**Computed mean nearest-neighbour distance and surface energy for a set of films that contain oxygen**

This section turns to 9 films that contain oxygen, whose mean nearest-neighbour distance and surface energy were computed with SevenNet-0+D3(BJ) as implemented in SevenNet and are listed in the table that follows.

| crystal | crystal structure | film | mean nearest-neighbour distance (Å) | surface energy (J/m²) |
|---|---|---|---|---|
| SiO2(110) | C222_1 | 4.3 Å | 1.6327 | 0.66 |
| KBrO3(11-20) | R3m | 8.9 Å | 1.9079 | 0.27 |
| LiNbO3(11-20) | R3c | 10.4 Å | 1.8980 | 1.27 |
| ZrHfO4(010) | P2_1/m | 3.6 Å | 2.0222 | 1.20 |
| Bi2SeO2(101) | I4/mmm | 3.7 Å | 2.3136 | 0.63 |
| MgZr2O5(001) | Cmcm | 5.2 Å | 1.9575 | 1.71 |
| SrO(110) | rock salt | 3.6 Å | 2.3126 | 1.05 |
| Ti2SO(010) | Imm2 | 9.2 Å | 2.1281 | 1.93 |
| ScVO4(001) | I4_1/a | 7.9 Å | 1.8167 | 0.72 |

Of all the crystals listed, Ti2SO(010) shows the highest surface energy (1.93 J/m²), while the lowest surface energy belongs to KBrO3(11-20) (0.27 J/m²). The surface energy offers little guidance as to the mean nearest-neighbour distance here, since the two show no clear connection across the table.